Crystals that contain lead compared by formation energy, shear modulus, bulk modulus and Poisson's ratio

For 15 crystals that contain lead, we calculated the formation energy, shear modulus, bulk modulus and Poisson's ratio with SevenNet-0, using SevenNet. The results are collected in the table that follows.

```json
[
  {"crystal": "HfFePb (P-62m)", "formation energy (eV/atom)": 0.142, "shear modulus (GPa)": 26.5, "bulk modulus (GPa)": 103.2, "Poisson's ratio": 0.3815},
  {"crystal": "CaPt3PbO8 (R3m)", "formation energy (eV/atom)": -1.073, "shear modulus (GPa)": 37.9, "bulk modulus (GPa)": 116.8, "Poisson's ratio": 0.3536},
  {"crystal": "Cs2CdPbBr3Cl3 (Pmmm)", "formation energy (eV/atom)": -1.481, "shear modulus (GPa)": 8.7, "bulk modulus (GPa)": 24.8, "Poisson's ratio": 0.3426},
  {"crystal": "Hf3Fe3Ge2Pb (P-62m)", "formation energy (eV/atom)": -0.343, "shear modulus (GPa)": 39.0, "bulk modulus (GPa)": 102.8, "Poisson's ratio": 0.3316},
  {"crystal": "CuPb3Te2Se2 (Pm)", "formation energy (eV/atom)": -0.339, "shear modulus (GPa)": 13.8, "bulk modulus (GPa)": 36.2, "Poisson's ratio": 0.3310},
  {"crystal": "BaSrPb2HF7 (Amm2)", "formation energy (eV/atom)": -2.740, "shear modulus (GPa)": 21.1, "bulk modulus (GPa)": 53.5, "Poisson's ratio": 0.3256},
  {"crystal": "SnPb4Se3S2 (R-3m)", "formation energy (eV/atom)": -0.534, "shear modulus (GPa)": 20.1, "bulk modulus (GPa)": 45.7, "Poisson's ratio": 0.3079},
  {"crystal": "PbSb2O6 (P-31m)", "formation energy (eV/atom)": -1.466, "shear modulus (GPa)": 40.4, "bulk modulus (GPa)": 87.3, "Poisson's ratio": 0.2996},
  {"crystal": "SrHf2Si6PbO18 (P312)", "formation energy (eV/atom)": -2.944, "shear modulus (GPa)": 46.6, "bulk modulus (GPa)": 99.0, "Poisson's ratio": 0.2968},
  {"crystal": "SnPb6Te7 (R-3)", "formation energy (eV/atom)": -0.419, "shear modulus (GPa)": 21.5, "bulk modulus (GPa)": 38.4, "Poisson's ratio": 0.2642},
  {"crystal": "BaSrTiPbO6 (Pmm2)", "formation energy (eV/atom)": -2.417, "shear modulus (GPa)": 51.4, "bulk modulus (GPa)": 90.2, "Poisson's ratio": 0.2606},
  {"crystal": "SrHf2PbO6 (Amm2)", "formation energy (eV/atom)": -3.017, "shear modulus (GPa)": 74.9, "bulk modulus (GPa)": 130.7, "Poisson's ratio": 0.2593},
  {"crystal": "BaGe2PbO6 (P4/mmm)", "formation energy (eV/atom)": -1.729, "shear modulus (GPa)": 86.9, "bulk modulus (GPa)": 147.4, "Poisson's ratio": 0.2537},
  {"crystal": "SrTi2PbO6 (I4mm)", "formation energy (eV/atom)": -2.764, "shear modulus (GPa)": 41.2, "bulk modulus (GPa)": 66.0, "Poisson's ratio": 0.2413},
  {"crystal": "BaCaTi4Pb2O12 (Amm2)", "formation energy (eV/atom)": -2.761, "shear modulus (GPa)": 39.9, "bulk modulus (GPa)": 61.4, "Poisson's ratio": 0.2330}
]
```

The formation energy and the Poisson's ratio are broadly linked, in that crystals with a higher formation energy mostly show a higher Poisson's ratio. Compare SnPb6Te7 and Cs2CdPbBr3Cl3: the formation energy is higher for SnPb6Te7 (-0.419 eV/atom, against -1.481 eV/atom), while the Poisson's ratio is lower (0.2642, against 0.3426).

Likewise, when BaGe2PbO6 is compared with SrHf2Si6PbO18, the formation energy is higher for BaGe2PbO6 (-1.729 eV/atom, against -2.944 eV/atom for SrHf2Si6PbO18), but the Poisson's ratio of BaGe2PbO6 is lower than that of SrHf2Si6PbO18, with 0.2537 against 0.2968. BaSrPb2HF7 and BaCaTi4Pb2O12 are a near match in formation energy (-2.740 eV/atom and -2.761 eV/atom) but not in Poisson's ratio, which is 0.3256 for BaSrPb2HF7 and 0.2330 for BaCaTi4Pb2O12. The Poisson's ratio ranges from 0.2330 for BaCaTi4Pb2O12 up to 0.3815 for HfFePb. Of the crystals in the table, 3 contain titanium. Their mean Poisson's ratio is 0.2450, against 0.3123 for the others.